Volume per atom and density of crystals of space group R3m

The volume per atom and density in the following table were computed in VASP with PBE+rVV10L, for 10 crystals of space group R3m. The mean atomic mass needs no calculation of this kind, since it follows from the formula of each crystal.

| crystal | volume per atom (Å³) | density (g/cm³) | mean atomic mass (u) |
|---|---|---|---|
| Bi5Sb3 | 34.1 | 8.6 | 176.27 |
| BiSbTe3 | 33.7 | 7.0 | 142.71 |
| AlGaBi2 | 32.8 | 6.5 | 128.67 |
| SnPb4SeS4 | 26.6 | 7.2 | 115.47 |
| Zn2BiBr | 31.4 | 5.5 | 104.91 |
| Al2Ga3Sb5 | 29.7 | 4.9 | 87.19 |
| WS2 | 18.3 | 7.5 | 82.65 |
| SiPbP2 | 26.4 | 4.7 | 74.31 |
| SrTiO3 | 12.2 | 5.0 | 36.70 |
| GaAlN2 | 11.1 | 4.7 | 31.18 |

Taking the 4 crystals that contain bismuth on their own, their density averages 6.9 g/cm³, against 5.7 g/cm³ for the rest. Crystals with a higher density mostly have a higher mean atomic mass as well. Compare WS2 and AlGaBi2: the density is higher for WS2 (7.5 g/cm³, against 6.5 g/cm³), but the mean atomic mass is lower (82.65 u, against 128.67 u). Although the atoms of AlGaBi2 are heavier than those of WS2, AlGaBi2 has the lower density. The reason is the volume per atom, which is 32.8 Å³ for AlGaBi2 and 18.3 Å³ for WS2.